Calculated minimum optical phonon frequency, formation energy, maximum zone-centre phonon frequency without LO shift and mean nearest-neighbour distance of crystals of space group P4/mmm

Calculations with PBE+D3(BJ) in CP2K were carried out for 11 crystals of space group P4/mmm. The table gives the resulting minimum optical phonon frequency, formation energy, maximum zone-centre phonon frequency without LO shift and mean nearest-neighbour distance.

| crystal | min. optical phonon at Γ (cm⁻¹) | formation energy (eV/atom) | max. phonon at Γ, no LO shift (cm⁻¹) | mean nearest-neighbour distance (Å) |
|---|---|---|---|---|
| RbTlSn2I6 | −55.82 | −0.9661 | 123 | 3.331 |
| RbKSn2I6 | −58.37 | −1.1456 | 121 | 3.355 |
| RbGeIBr2 | −60.60 | −1.2318 | 77 | 3.006 |
| KInSn2O6 | −170.41 | −1.2760 | 779 | 2.186 |
| RbSnIBr2 | −30.76 | −1.3080 | 87 | 3.174 |
| RbPbIBr2 | −35.34 | −1.3565 | 106 | 3.232 |
| SrGe2PbO6 | 56.50 | −1.7891 | 634 | 2.094 |
| CsRbI2 | 36.16 | −1.7919 | 76 | 3.897 |
| RbSrIBr2 | −36.64 | −2.0537 | 180 | 3.246 |
| CsRbCl2 | 33.44 | −2.0807 | 131 | 3.514 |
| SrCaGe2O6 | 95.72 | −2.2266 | 732 | 2.058 |

The highest formation energy in the table belongs to RbTlSn2I6, at −0.9661 eV/atom. The lowest belongs to SrCaGe2O6, at −2.2266 eV/atom. On the whole, the minimum optical phonon frequency is lower where the formation energy is higher, though the tendency is not strict. RbTlSn2I6 and KInSn2O6 run against this tendency. RbTlSn2I6 has the higher formation energy of the two (−0.9661 eV/atom against −1.2760 eV/atom), yet its minimum optical phonon frequency is higher (−55.82 cm⁻¹ against −170.41 cm⁻¹). For the 3 entries that contain strontium, the formation energy averages −2.0231 eV/atom. The remaining entries average −1.3946 eV/atom. Where a phonon frequency appears with a minus sign in the table, it represents an imaginary mode. The structure in question is therefore not stable in this arrangement. The calculations say nothing about whether all of these crystals can be made. Some of them have not been made and exist only as proposals.